## Table of change in volume per atom and distance to the site's neighbours for point defects in crystals that contain silicon

We consider 18 point defects in crystals that contain silicon. For each of them, change in volume per atom and distance to the site's neighbours were calculated with PBEsol, using VASP.

| crystal | crystal structure | defect | change in volume (%) | mean distance to neighbours (Å) |
|---|---|---|---|---|
| SiGe2Pb | R3m | Ga-doped, cell of 28 atoms | 0.02 | 2.497 |
| TiNbSi2Ge2 | C2 | 16.7% W | −0.64 | 2.712 |
| SiC | P6_3mc | 25% Ni | −0.28 | 1.902 |
| Si2N2O | Cmc2_1 | 12.5% Ga | 3.47 | 1.868 |
| BeSiAs2 | I-42d | Se-doped, cell of 32 atoms | −0.14 | 2.372 |
| Si3Ge3SnC | Pmm2 | Ga-doped, cell of 32 atoms | −2.24 | 2.480 |
| HfSi2 | Cmcm | 10% Zr | 0.28 | 2.775 |
| WSi2 | I4/mmm | 10% Ni, −3.6% biaxial strain in the (001) plane | 1.53 | 2.559 |
| NiSi | Pnma | 12.5% Ge | 1.44 | 2.462 |
| HfPdSi | Pnma | 12.5% Zr | 0.30 | 3.028 |
| LaNbSi2O8 | I-4m2 | In-doped, cell of 36 atoms | 3.52 | 1.983 |
| SiGe2Sn3N8 | Pm | 6.25% S | 5.23 | 2.315 |
| Si7Sn9 | Cm | 11.1% Ga | −2.87 | 2.467 |
| Si | I4_1/amd | 2.08% In | 1.69 | 2.762 |
| SiGe2C | Cm | 6.25% Ga | −0.59 | 2.252 |
| V3Si | Pm-3n | 12.5% Zn | 0.54 | 2.653 |
| Ti2Pd3Si2 | R3m | 12.5% Ge | 0.32 | 2.828 |
| Si5SnC6 | P31m | N-doped, cell of 36 atoms | −0.25 | 1.947 |

Plotting the distance to the site's neighbours against the change in volume per atom would give a scattered picture. In this table the two show no clear connection. Consider only the 4 crystals that contain carbon. Their mean distance to the site's neighbours comes to 2.145 Å. The remaining crystals give a mean of 2.520 Å.